This table brings together 14 niobium vacancies and reports their defect formation energy, density of states near the Fermi level and maximum shift of a host atom, which we compute with rev-vdW-DF2 in VASP.

| crystal | crystal structure | defect | defect formation energy (eV) | DOS within 0.4 eV of the Fermi level (states/eV per atom) | max. shift of a host atom (Å) |
|---|---|---|---|---|---|
| NbSe2 | P6_3/mmc | Nb vacancy, cell of 23 atoms | 1.552 | 0.6 | 0.08 |
| NbWTe2S2 | P-6m2 | Nb vacancy, cell of 23 atoms | 1.702 | 0.4 | 0.12 |
| NbWTe4 | P-6m2 | Nb vacancy, cell of 23 atoms | 2.476 | 0.3 | 0.06 |
| NbMoTe4 | P-6m2 | Nb vacancy, cell of 23 atoms | 2.510 | 0.4 | 0.06 |
| NbMoSe3S | P3m1 | Nb vacancy, cell of 23 atoms | 3.929 | 0.3 | 0.07 |
| NbWSe4 | P-6m2 | Nb vacancy, cell of 23 atoms | 4.083 | 0.3 | 0.07 |
| NbFeSe4 | P-6m2 | Nb vacancy, cell of 23 atoms | 4.112 | 0.6 | 0.08 |
| NbWTeSe3 | P3m1 | Nb vacancy, cell of 23 atoms | 4.236 | 0.4 | 0.08 |
| Nb2W2Te3Se5 | P3m1 | Nb vacancy (next to 6 Se), cell of 35 atoms | 4.635 | 0.5 | 0.07 |
| Nb2WMoSe8 | Pmm2 | Nb vacancy (site 1 of 2), cell of 23 atoms | 4.849 | 0.5 | 0.49 |
| NbWS4 | P-6m2 | Nb vacancy, cell of 23 atoms | 5.546 | 0.3 | 0.06 |
| Nb2WMoS8 | Pmm2 | Nb vacancy (site 2 of 2), cell of 23 atoms | 5.599 | 0.3 | 0.07 |
| NbWSeS3 | P3m1 | Nb vacancy, cell of 23 atoms | 5.648 | 0.3 | 0.07 |
| NbS2 | P6_3/mmc | Nb vacancy, cell of 23 atoms | 5.684 | 0.6 | 0.07 |

The maximum shift of a host atom and the defect formation energy show no clear relation in this table. Averaged over the 5 crystals that contain tellurium, the defect formation energy comes to 3.112 eV, compared with 4.556 eV for the rest. The defect formation energy ranges from 1.552 eV for the Nb vacancy in NbSe2 to 5.684 eV for the Nb vacancy in NbS2.

The defect energies refer to neutral defects, with atoms exchanged with the pure elements.